Calculations with VASP at the PBEsol level yielded the density of states near the Fermi level and maximum atomic spin moment reported below for 12 point defects in crystals that contain iron.

```
crystal    crystal structure                               defect  DOS within 0.4 eV of the Fermi level (states/eV per atom)  max. spin moment of an atom (μB)
Zr2GaFe3            P6_3/mmc           Zn-doped, cell of 36 atoms                                                       0.73                             1.476
Fe3Ge               P6_3/mmc           Co-doped, cell of 24 atoms                                                       0.89                             2.120
Fe2CoNi2              I4/mmm           Ag-doped, cell of 25 atoms                                                       1.11                             2.517
FeSe3C                  R-3c           Sb-doped, cell of 30 atoms                                                       0.59                             2.687
FeCo2Pt                 Pmmm  Co-on-Pt antisite, cell of 32 atoms                                                       1.14                             2.694
Fe6CoPt                 R-3m         Pt vacancy, cell of 31 atoms                                                       0.78                             2.762
Fe3Co2Ni              P4/mmm                             8.33% Pt                                                       0.94                             2.773
BaFe2PbO6             P4/mmm                              16.7% F                                                       0.31                             2.811
FeNiPt2               P4/mmm           Co-doped, cell of 32 atoms                                                       0.95                             3.105
MnFeCoNi5             P4/mmm           Cr-doped, cell of 32 atoms                                                       0.99                             3.205
LiFeO2              I4_1/amd           Mn-doped, cell of 32 atoms                                                       0.53                             3.512
Mn2FeSe2S               P3m1   Mn-on-S antisite, cell of 24 atoms                                                       0.82                             3.812
```

The maximum atomic spin moment is largest for the Mn-on-S antisite in Mn2FeSe2S (3.812 μB) and smallest for Zn-doped Zr2GaFe3 (1.476 μB). Within this table, the maximum atomic spin moment and the density of states near the Fermi level show no clear relation to each other. A similar maximum atomic spin moment, 2.762 μB for the Pt vacancy in Fe6CoPt and 2.811 μB for BaFe2PbO6 with 16.7% F, does not imply a similar density of states near the Fermi level: the values are 0.78 states/eV per atom and 0.31 states/eV per atom.